This entry collects defect formation energy and maximum shift of a host atom of 13 copper interstitials in crystals that contain germanium, each obtained with PET-OMat-S in UPET 0.3.1.

```
crystal	crystal structure	defect	defect formation energy (eV)	max. shift of a host atom (Å)
Si4Ge3C	Cm	Cu interstitial, cell of 33 atoms	0.403	1.303
Si3Ge2C	P3m1	Cu interstitial, cell of 37 atoms	-0.306	1.260
Si2GeN4	Cc	Cu interstitial, cell of 29 atoms	5.778	0.437
SiGe5N8	Pm	Cu interstitial, cell of 29 atoms	2.085	0.414
Ge2PbC3	P3m1	Cu interstitial, cell of 25 atoms	2.958	0.286
Al2Ga2GeO8	C2/m	Cu interstitial, cell of 27 atoms	2.849	0.150
GeSiC2	R3m	Cu interstitial, cell of 29 atoms	3.969	0.116
SiGe	P3m1	Cu interstitial, cell of 33 atoms	1.525	0.113
SiGe4Sn3	P-43m	Cu interstitial, cell of 33 atoms	1.147	0.111
Si5Ge	P-3m1	Cu interstitial, cell of 49 atoms	1.593	0.072
SiGe3	P3m1	Cu interstitial, cell of 37 atoms	1.348	0.062
SiGe11	P3m1	Cu interstitial, cell of 37 atoms	1.309	0.050
Ge	P6_3/mmc	Cu interstitial, cell of 49 atoms	1.470	0.036
```

Knowing the maximum shift of a host atom of a crystal here says little about its defect formation energy. The defect formation energy ranges from -0.306 eV for the Cu interstitial in Si3Ge2C to 5.778 eV for the Cu interstitial in Si2GeN4.